### Maximum atomic spin moment and defect formation energy of point defects in crystals that contain sulfur

In this section we look at 7 point defects in crystals that contain sulfur, whose maximum atomic spin moment and defect formation energy were calculated with r2SCAN+rVV10 in VASP and are given in the table below.

| crystal | crystal structure | defect | max. spin moment of an atom (μB) | defect formation energy (eV) |
|---|---|---|---|---|
| Mo2TeSe2S | P3m1 | Mo vacancy (next to 3 S and 3 Se), cell of 23 atoms | 0.3 | 5.91 |
| NiPS3 | C2/m | S-on-Ni antisite, cell of 30 atoms | 1.4 | 3.60 |
| MoS2 | P6_3/mmc | Mo-on-S antisite, cell of 24 atoms | 2.0 | 8.22 |
| CrPS4 | C2/m | P-on-Cr antisite, cell of 36 atoms | 3.0 | 3.15 |
| CrSBr | Pmmn | Cr vacancy, cell of 35 atoms | 3.1 | 4.98 |
| Mn2Ga2S5 | P-3m1 | H interstitial, cell of 37 atoms | 4.4 | 1.15 |
| MnC2S2N2 | P-1 | N-on-C antisite, cell of 28 atoms | 4.4 | 0.70 |

- On the whole, crystals with a larger maximum atomic spin moment tend to have a lower defect formation energy, although the trend is not without exceptions.
- Looking closely, the Mo-on-S antisite in MoS2 and the Mo vacancy in Mo2TeSe2S do not fit the pattern. The maximum atomic spin moment is 2.0 μB for the Mo-on-S antisite in MoS2 and 0.3 μB for the Mo vacancy in Mo2TeSe2S, while the defect formation energy is 8.22 eV for the Mo-on-S antisite in MoS2 and 5.91 eV for the Mo vacancy in Mo2TeSe2S, so the defect formation energy of the Mo-on-S antisite in MoS2 is higher.
- The defect formation energy is highest for the Mo-on-S antisite in MoS2, where it reaches 8.22 eV, and lowest for the N-on-C antisite in MnC2S2N2, where it comes to 0.70 eV.